Formation energy and lattice parameter a of crystals of space group I4/mcm

For 6 crystals of space group I4/mcm, the table gives the formation energy and lattice parameter a as calculated with mBEEF in VASP. The mean atomic mass column is derived from the formula, not computed.

```
crystal  formation energy (eV/atom)  mean atomic mass (u)  a (Å)
SrTiO3                       -3.443                 36.70   5.54
SrZrO3                       -3.606                 45.37   5.79
Mn2C                          0.343                 40.63   4.89
CaTiO3                       -3.430                 27.19   5.39
SrRuO3                       -2.042                 47.34   5.53
Mn2B                         -0.087                 40.23   4.98
```

Mn2C has the highest formation energy in the table, 0.343 eV/atom, and SrZrO3 the lowest formation energy, -3.606 eV/atom. Where the lattice parameter a is larger, the formation energy is usually lower. SrRuO3 and CaTiO3 are an exception. With 5.53 Å against 5.39 Å, SrRuO3 has the larger lattice parameter a, yet its formation energy of -2.042 eV/atom is higher than the -3.430 eV/atom of CaTiO3.